Values of density, formation energy and volume per atom calculated for crystals that contain bismuth

For 9 crystals that contain bismuth, the density, formation energy and volume per atom given below were calculated with r2SCAN in the unnamed plane-wave code.

| crystal | density (g/cm³) | formation energy (eV/atom) | volume per atom (Å³) |
|---|---|---|---|
| CuPd3Sn2Bi2 (Pmm2) | 10.12 | -0.083 | 21.288 |
| Lu2BiAs (P4/nmm) | 8.75 | -0.864 | 30.056 |
| NbBiO4 (P-1) | 7.36 | -2.296 | 13.749 |
| Cd2Bi2O7 (C2/m) | 6.88 | -0.922 | 16.553 |
| MgGeBi2 (I-42d) | 6.21 | 0.041 | 34.397 |
| NaBiO2 (P2_1/m) | 6.05 | -1.343 | 18.122 |
| Al2BiP (R-3m) | 5.88 | -0.062 | 20.748 |
| ScGeBiTe2S2 (Pmm2) | 5.24 | -0.652 | 29.262 |
| Al2BiP (R3m) | 4.72 | -0.238 | 25.860 |

The formation energy ranges from -2.296 eV/atom for NbBiO4 to 0.041 eV/atom for MgGeBi2. Crystals with a higher formation energy tend to have a larger volume per atom as well. Al2BiP (R-3m) is an exception: its formation energy is higher than that of Lu2BiAs (-0.062 eV/atom against -0.864 eV/atom), yet its volume per atom is smaller (20.748 Å³ against 30.056 Å³). Averaged over the 3 crystals that contain oxygen, the formation energy is -1.520 eV/atom, against -0.310 eV/atom for the rest.